**Crystals that contain indium: product of resistivity and mean free path and heat capacity at 300 K**

The following table collects the product of resistivity and mean free path and heat capacity at 300 K for 10 crystals that contain indium. Every entry comes from a calculation with PBEsol in VASP 6.6.1.

```
crystal               resistivity × mean free path (×10⁻¹⁶ Ω m²)  isobaric heat capacity at 300 K (J/(K·mol of atoms))
MgInNi2 (Heusler)                                           7.50                                                  24.3
Sc3In (Cu3Au type)                                         11.52                                                  25.3
YIn3 (Cu3Au type)                                          10.79                                                  25.4
In2Au (antifluorite)                                       11.17                                                  25.5
InRh (CsCl type)                                           12.13                                                  24.9
InAg3 (Cu3Au type)                                          9.06                                                  25.8
LaIn3 (Cu3Au type)                                         11.97                                                  25.5
InAuPd2 (P-3m1)                                            10.99                                                  25.5
LiIn2Pd (Heusler)                                          12.09                                                  24.5
Li2InPd (F-43m)                                             8.90                                                  23.2
```

Reading down the heat capacity at 300 K column, InAg3 has the highest value at 25.8 J/(K·mol of atoms), and Li2InPd has the lowest at 23.2 J/(K·mol of atoms). Comparing product of resistivity and mean free path with heat capacity at 300 K, we find no clear relation between the two in this table.